**Computed electron affinity and ionisation energy for sheets that contain tellurium**

The 11 sheets that contain tellurium in the table below were calculated with r2SCAN+D4 in VASP 6.6.1, and for each we give the electron affinity and ionisation energy. All structures were taken from an earlier relaxation with PBE+D3(BJ).

```
crystal           form  electron affinity (eV)  ionisation energy (eV)
Bi4Te3S3  single layer                   4.940                   5.663
Bi2TeSe2      3 layers                   4.736                   5.649
Sb2TeSe2      2 layers                   4.556                   5.178
Bi2Te2S       3 layers                   4.527                   5.141
Bi4Te5Se      2 layers                   4.460                   5.185
Bi2Te3        2 layers                   4.342                   5.113
BiSbTe3       2 layers                   4.289                   4.936
Sb2Te3        3 layers                   4.250                   4.568
Sb2Te2Se  single layer                   4.126                   5.014
BiSb3Te6  single layer                   4.111                   5.147
Ga5InTe6      2 layers                   3.643                   5.113
```

Of all the entries, Bi4Te3S3 reaches the highest ionisation energy (5.663 eV), while Sb2Te3 has the lowest ionisation energy (4.568 eV). The electron affinity and the ionisation energy largely go together in this set: a larger electron affinity usually comes with a higher ionisation energy.

One exception is given by BiSbTe3 and BiSb3Te6: the electron affinity is larger for BiSbTe3 (4.289 eV) than for BiSb3Te6 (4.111 eV), while the ionisation energy is lower for BiSbTe3 (4.936 eV) than for BiSb3Te6 (5.147 eV). Another case runs against the tendency as well. Although the electron affinity of Sb2Te3 (4.250 eV) is larger than that of Ga5InTe6 (3.643 eV), the ionisation energy of Sb2Te3 is lower than that of Ga5InTe6, with 4.568 eV against 5.113 eV. Splitting the table, we find a mean ionisation energy of 4.969 eV for the 5 crystals that contain antimony and of 5.311 eV for all others.